Calculated distance to the site's neighbours, change in volume per atom and density of states near the Fermi level for point defects in crystals that contain boron

Calculated with PBEsol in the unnamed plane-wave code: distance to the site's neighbours, change in volume per atom and density of states near the Fermi level of 6 point defects in crystals that contain boron.

| crystal | crystal structure | defect | mean distance to neighbours (Å) | change in volume (%) | DOS within 0.4 eV of the Fermi level (states/eV per atom) |
|---|---|---|---|---|---|
| W2B | I4/mcm | Ta-doped, cell of 24 atoms | 2.7685 | 0.58 | 0.5 |
| CoNiB | Ima2 | Fe-doped, cell of 24 atoms | 2.4388 | 0.51 | 1.0 |
| MnB2 | P6/mmm | Mg-doped, cell of 24 atoms | 2.2887 | 2.38 | 0.3 |
| NbB | Cmcm | Se-doped, cell of 28 atoms | 2.2145 | 3.16 | 0.3 |
| HfB2 | P6/mmm | S-doped, cell of 54 atoms | 1.9771 | 1.09 | 0.2 |
| AgBF5 | P4/n | 10% O | 1.9624 | -2.13 | 0.3 |

The table shows a tendency: a larger distance to the site's neighbours goes mostly with a higher density of states near the Fermi level. Against the trend, Ta-doped W2B has a larger distance to the site's neighbours than Fe-doped CoNiB, 2.7685 Å against 2.4388 Å, and a density of states near the Fermi level that is lower, 0.5 states/eV per atom against 1.0 states/eV per atom.